For 7 films with (001) faces, the maximum atomic spin moment, work function, surface energy and density of states near the Fermi level were computed at the PBE level with the unnamed plane-wave code. The table gives the results.

| crystal | crystal structure | film | max. spin moment of an atom (μB) | work function (eV) | surface energy (J/m²) | DOS within 0.2 eV of the Fermi level (states/eV per atom) |
|---|---|---|---|---|---|---|
| TiV3O8(001) | Immm | 9.8 Å | 1.150 | 5.4 | 0.37 | 0.4 |
| Co2Cu(001) | P2/m | 18.5 Å | 1.777 | 4.9 | 1.62 | 1.1 |
| VO2(001) | rutile | 5.7 Å | 0.857 | 4.8 | 0.95 | 0.5 |
| Fe3Ni2(001) | C2/m | 16.5 Å | 2.740 | 4.6 | 2.29 | 0.9 |
| MnFeGe2(001) | P2_1 | 9.4 Å | 2.430 | 4.4 | 1.43 | 0.7 |
| FeNi(001) | Cccm | 8.7 Å | 2.947 | 4.3 | 2.25 | 1.0 |
| Fe(001) | bcc | 4.3 Å | 2.927 | 3.8 | 2.53 | 1.2 |

Of all entries, TiV3O8(001) has the largest work function, 5.4 eV, and Fe(001) the smallest, 3.8 eV. The maximum atomic spin moment and the work function tend to move in opposite directions. Where the maximum atomic spin moment is larger, the work function is mostly smaller.

Compare TiV3O8(001) and VO2(001): the maximum atomic spin moment is 1.150 μB for TiV3O8(001) and 0.857 μB for VO2(001), while the work function is 5.4 eV and 4.8 eV. Against the tendency, the work function of TiV3O8(001) is larger. The 4 crystals that contain iron have a mean work function of 4.3 eV, the others one of 5.0 eV.